## Table of maximum shift of a host atom and outward shift of the neighbours, point defects in crystals that contain scandium

The table lists the maximum shift of a host atom and outward shift of the neighbours of 9 point defects in crystals that contain scandium. All values were calculated with PBEsol in VASP.

```
crystal        crystal structure                                             defect  max. shift of a host atom (Å)  mean outward shift of neighbours (Å)
Sc2ZnAl                  Heusler                       Sc vacancy, cell of 31 atoms                          0.193                                  -0.2
Sc3AlN4                    P-43m                Al-on-Sc antisite, cell of 32 atoms                          0.139                                  -0.1
ScIn3                 Cu3Au type                       Sc vacancy, cell of 31 atoms                          0.063                                  -0.1
ScInN2                      P2/m  Sc-on-In antisite (site 1 of 2), cell of 24 atoms                          0.088                                   0.0
La2YScO6                    Amm2         O vacancy (next to 2 Sc), cell of 29 atoms                          0.104                                   0.0
Sr3Sc2Cu2S2O5             I4/mmm                       Cu vacancy, cell of 27 atoms                          0.295                                   0.0
YSc4N5                      C2/m   Y-on-Sc antisite (site 2 of 2), cell of 30 atoms                          0.066                                   0.1
ScAl3O6                    P-3m1  Sc-on-Al antisite (5-fold site), cell of 40 atoms                          0.132                                   0.1
ScNiSb              half-Heusler                Sc-on-Ni antisite, cell of 24 atoms                          0.259                                   0.2
```

The maximum shift of a host atom is largest for the Cu vacancy in Sr3Sc2Cu2S2O5 and smallest for the Sc vacancy in ScIn3. The two values are 0.295 Å and 0.063 Å. The maximum shift of a host atom and the outward shift of the neighbours show no clear relation in this table. Split the table by whether the crystals contain nitrogen. The 3 that do have a mean maximum shift of a host atom of 0.098 Å. The others have 0.174 Å.